### Computed minimum direct gaps for crystals that contain selenium

The table lists the minimum direct gaps of 13 crystals that contain selenium, calculated with evGW0@PBEsol in VASP 6.6.1. The geometries come from a prior relaxation with r2SCAN. Mean atomic masses follow directly from the formulas and are not calculation results.

<table>
<tr><th>crystal</th><th>minimum direct gap (eV)</th><th>mean atomic mass (u)</th></tr>
<tr><td>Mg2SeS (I-42d)</td><td>4.6</td><td>40</td></tr>
<tr><td>AlSe (Pnnm)</td><td>2.6</td><td>53</td></tr>
<tr><td>CaMg3Se4 (Cm)</td><td>4.1</td><td>54</td></tr>
<tr><td>Zn2SeS (I-42d)</td><td>2.9</td><td>60</td></tr>
<tr><td>Ge3Se4O2 (P1)</td><td>2.8</td><td>63</td></tr>
<tr><td>ZnSe (zinc blende)</td><td>2.5</td><td>72</td></tr>
<tr><td>GaSe (Pnnm)</td><td>2.5</td><td>74</td></tr>
<tr><td>Cd2SeS (I-42d)</td><td>1.5</td><td>84</td></tr>
<tr><td>Ge3Te2Se (P-3m1)</td><td>0.3</td><td>92</td></tr>
<tr><td>InSe (Pnnm)</td><td>2.1</td><td>97</td></tr>
<tr><td>BaWSe4 (I4_1/a)</td><td>2.3</td><td>106</td></tr>
<tr><td>GaTlSe2 (I4/mcm)</td><td>1.2</td><td>108</td></tr>
<tr><td>Pb3Te2Se (P-3m1)</td><td>1.0</td><td>159</td></tr>
</table>

The mean atomic mass is usually lower where the minimum direct gap is larger. Zn2SeS runs against this trend: its minimum direct gap is larger than that of AlSe (2.9 eV against 2.6 eV), yet its mean atomic mass is higher (60 u against 53 u). Mg2SeS has the largest minimum direct gap (4.6 eV) and Ge3Te2Se the smallest minimum direct gap (0.3 eV).